Numerical experiment: maximum shift of a host atom, outward shift of the neighbours and defect formation energy of lead vacancies

For each of 10 lead vacancies, the maximum shift of a host atom, outward shift of the neighbours and defect formation energy were calculated with PBE in Quantum ESPRESSO 7.5 and entered in the table below.

| crystal | crystal structure | defect | max. shift of a host atom (Å) | mean outward shift of neighbours (Å) | defect formation energy (eV) |
|---|---|---|---|---|---|
| ZrHfPb2O6 | R3m | Pb vacancy (site 2 of 2), cell of 29 atoms | 0.16 | 0.16 | 4.6 |
| ZrTiPb2O6 | P4mm | Pb vacancy (site 2 of 2), cell of 29 atoms | 0.47 | 0.07 | 4.6 |
| PbTiO3 | P4mm | Pb vacancy, +0.5% biaxial strain in the (001) plane, cell of 29 atoms | 0.24 | 0.10 | 4.4 |
| PbGeO3 | R3c | Pb vacancy, cell of 29 atoms | 0.74 | 0.04 | 3.5 |
| PbS | I4/mmm | Pb vacancy, +2.25% biaxial strain in the (001) plane, cell of 31 atoms | 0.14 | 0.11 | 2.6 |
| Ta6InPb | Pm-3 | Pb vacancy, cell of 31 atoms | 0.16 | -0.15 | 2.6 |
| BaCa2PbO | P4/mmm | Pb vacancy, cell of 29 atoms | 0.41 | 0.01 | 2.3 |
| PbTe | rock salt | Pb vacancy, cell of 31 atoms | 0.04 | 0.03 | 1.3 |
| SiGe2Pb3 | P3m1 | Pb vacancy (next to 4 Ge), cell of 23 atoms | 3.16 | -0.91 | 0.6 |
| KPb2 | cubic Laves | Pb vacancy, cell of 23 atoms | 0.05 | 0.00 | 0.5 |

The defect formation energy and the outward shift of the neighbours broadly go together: crystals whose defect formation energy is higher mostly have a larger outward shift of the neighbours. The tendency fails for the Pb vacancy in Ta6InPb relative to the Pb vacancy in PbTe: the defect formation energy is higher for the Pb vacancy in Ta6InPb (2.6 eV, as against 1.3 eV), whereas the outward shift of the neighbours is smaller (-0.15 Å, as against 0.03 Å). For the 5 crystals that contain oxygen, the mean defect formation energy comes to 3.9 eV. The remaining crystals average 1.5 eV. Defect energies are for neutral defects, with atoms exchanged with the pure elements.